This table gives net spin moment per atom and band gap on the k-point mesh for 7 crystals of four elements. The values are not measured. They were calculated with r2SCAN, using VASP. All structures had first been relaxed with PBE+U. The properties were then calculated with another method. Zero stands for any gap under 0.1 eV. The column with the mean atomic mass was not calculated. It is obtained from the formula of each crystal.

| crystal | net moment per atom (μB) | gap on the k-point mesh (eV) | mean atomic mass (u) |
|---|---|---|---|
| Mn2FeBi3O9 (C2/m) | 0.867 | 0.00 | 62.44 |
| Ba2CrIrO6 (Fm-3m) | 0.100 | 0.00 | 61.49 |
| V2In2Sb2O9 (Pbam) | 0.000 | 0.83 | 47.94 |
| Ba4SrMn5O15 (P4/mmm) | 0.686 | 0.00 | 46.06 |
| Sr2TiCrO6 (P1) | 0.200 | 0.00 | 37.11 |
| Li4Mn3CrO8 (P-1) | 0.063 | 1.08 | 23.29 |
| Na8Li6Fe2O9 (P1) | 0.322 | 0.00 | 19.25 |

Crystals with a larger net spin moment per atom mostly have a smaller band gap on the k-point mesh. This is a tendency, not a strict rule. Compare Li4Mn3CrO8 and V2In2Sb2O9. Li4Mn3CrO8 has the larger net spin moment per atom, 0.063 μB against 0.000 μB. Its band gap on the k-point mesh, however, is larger: 1.08 eV against 0.83 eV. Mn2FeBi3O9 has the largest net spin moment per atom, 0.867 μB. V2In2Sb2O9 has the smallest, 0.000 μB.